## Properties of crystals of space group P31m that contain carbon: formation energy, density and lattice parameter a

For 14 crystals of space group P31m that contain carbon, the formation energy, density and lattice parameter a were computed with PET-OMat-S using UPET, and the results are given in the table.

| crystal | formation energy (eV/atom) | density (g/cm³) | a (Å) |
|---|---|---|---|
| Ta4CN | -0.776 | 15.126 | 5.37 |
| Ta2Nb3WC3N3 | -0.697 | 11.453 | 5.21 |
| Hf5NbC3 | -0.658 | 11.673 | 5.65 |
| Ta2WMo3C3N3 | -0.346 | 12.111 | 5.10 |
| TiSi5C6 | -0.177 | 3.291 | 5.47 |
| Si5GeC6 | -0.149 | 3.663 | 5.40 |
| Hf2TaSi9C12 | -0.101 | 5.511 | 5.52 |
| Zn3Si2GeC3S3 | -0.100 | 4.309 | 5.82 |
| HfTa2Si9C12 | -0.088 | 5.600 | 5.48 |
| TaSi5C6 | -0.079 | 4.912 | 5.47 |
| Si5SnC6 | -0.056 | 4.045 | 5.50 |
| Zn3SiGe2C3S3 | -0.034 | 4.589 | 5.89 |
| Si5PbC6 | 0.079 | 5.018 | 5.53 |
| Si5C | 0.162 | 2.560 | 6.18 |

Values of the lattice parameter a extend from 6.18 Å in the case of Si5C to 5.10 Å in the case of Ta2WMo3C3N3. A higher formation energy tends to go with a larger lattice parameter a, although the relation is not strict. Against this tendency, the lattice parameter a of TaSi5C6 is smaller than that of Hf5NbC3, 5.47 Å as opposed to 5.65 Å, even though TaSi5C6 has the higher formation energy of the two (-0.079 eV/atom as opposed to -0.658 eV/atom). For the series Si5GeC6 5.40 Å, Si5SnC6 5.50 Å, Si5PbC6 5.53 Å, whose members differ only in one element taken from successive periods of the same group, the lattice parameter a increases at every step.